# Calculated minimum optical phonon frequency, maximum zone-centre phonon frequency without LO shift, density and volume per atom of crystals of space group R-3m that contain sulfur

Listed here are 11 crystals of space group R-3m that contain sulfur with their minimum optical phonon frequency, maximum zone-centre phonon frequency without LO shift, density and volume per atom. All values were calculated with PET-OMat-S in UPET.

| crystal | min. optical phonon at Γ (cm⁻¹) | max. phonon at Γ, no LO shift (cm⁻¹) | density (g/cm³) | volume per atom (Å³) |
|---|---|---|---|---|
| LiAlS2 | 181 | 460.93 | 2.5 | 16.0 |
| NaTiS2 | 146 | 355.59 | 3.0 | 18.5 |
| Mn2TeS | 93 | 233.11 | 5.9 | 19.1 |
| NbInS4 | −34 | 352.53 | 4.4 | 21.0 |
| Hg2SeS | −116 | 160.71 | 9.2 | 23.1 |
| Cd5Se4S | −36 | 207.85 | 6.5 | 23.2 |
| TlAsS2 | −68 | 251.47 | 6.1 | 23.4 |
| TiSn3S8 | 36 | 316.99 | 3.9 | 23.4 |
| HgPb3S4 | 16 | 232.81 | 7.7 | 25.6 |
| Sn2SeS | −42 | 169.55 | 5.5 | 26.4 |
| RbLaS2 | 63 | 234.06 | 3.8 | 31.1 |

Crystals with a higher minimum optical phonon frequency mostly have a lower density. Compared with Sn2SeS, HgPb3S4 has the higher minimum optical phonon frequency (16 cm⁻¹ against −42 cm⁻¹), but its density, 7.7 g/cm³, is higher than the 5.5 g/cm³ of Sn2SeS. Likewise, the pair of Mn2TeS and NbInS4 does not follow the pattern, since Mn2TeS has the higher minimum optical phonon frequency (93 cm⁻¹ against −34 cm⁻¹) while its density (5.9 g/cm³) is higher than that of NbInS4 (4.4 g/cm³).

A negative value in the frequency columns marks an imaginary frequency. Such a value shows that the structure, in this form, is not stable.